The following table collects calculated transverse speed of sound, lattice parameter a and Poisson's ratio for 8 crystals of space group P422 that contain nickel. We obtain them with PET-OMat-S in UPET.

<table>
<tr><th>crystal</th><th>transverse speed of sound (km/s)</th><th>a (Å)</th><th>Poisson's ratio</th></tr>
<tr><td>NiPtRh2Pb8</td><td>1.268</td><td>6.9106</td><td>0.37</td></tr>
<tr><td>Ta8Ni3Pt</td><td>2.278</td><td>6.2687</td><td>0.33</td></tr>
<tr><td>Nb8AlNi2Si</td><td>3.174</td><td>6.2838</td><td>0.31</td></tr>
<tr><td>Ta8Co3Ni</td><td>2.136</td><td>6.1409</td><td>0.35</td></tr>
<tr><td>Nb8GaNi2Si</td><td>3.134</td><td>6.2733</td><td>0.30</td></tr>
<tr><td>In8Ni2AgAu</td><td>1.245</td><td>6.7555</td><td>0.40</td></tr>
<tr><td>Ta8CoNi3</td><td>2.192</td><td>6.1928</td><td>0.34</td></tr>
<tr><td>Ta8NiPt3</td><td>2.340</td><td>6.3567</td><td>0.32</td></tr>
</table>

The data give no clear link between the lattice parameter a and the Poisson's ratio.